### Crystals of two elements: minimum optical phonon frequency and volume per atom

I calculated the minimum optical phonon frequency and volume per atom of 10 crystals of two elements with MACE-MPA-0, using MACE, and collected the results in the following table.

```
crystal           min. optical phonon at Γ (cm⁻¹)  volume per atom (Å³)
Na3Sb (Fm-3m)                                81.8                26.253
Si5Sn (P3m1)                                 73.6                22.826
CuAu7 (C2/m)                                 42.5                17.453
NiRu7 (Im-3m)                              -221.4                14.001
V3Pt (Pm-3n)                                 75.8                13.884
NiMo (R-3m)                                  48.4                13.417
CoSi2 (fluorite)                            314.4                12.966
MoN (wurtzite)                               86.0                12.018
WN (NiAs type)                              116.8                 9.944
AlH3 (R-3c)                                 340.5                 8.942
```

At the top end, the minimum optical phonon frequency of AlH3 was 340.5 cm⁻¹. At the bottom end was NiRu7, with a minimum optical phonon frequency of -221.4 cm⁻¹. I found that a higher minimum optical phonon frequency usually went together with a smaller volume per atom. Na3Sb and NiRu7 went against this. With 81.8 cm⁻¹, Na3Sb had a higher minimum optical phonon frequency than NiRu7, which had -221.4 cm⁻¹. Even so, the volume per atom of Na3Sb, 26.253 Å³, was larger than that of NiRu7, 14.001 Å³. A negative entry in the phonon table marked an imaginary frequency. We took this to mean that the structure was not stable as it was set up.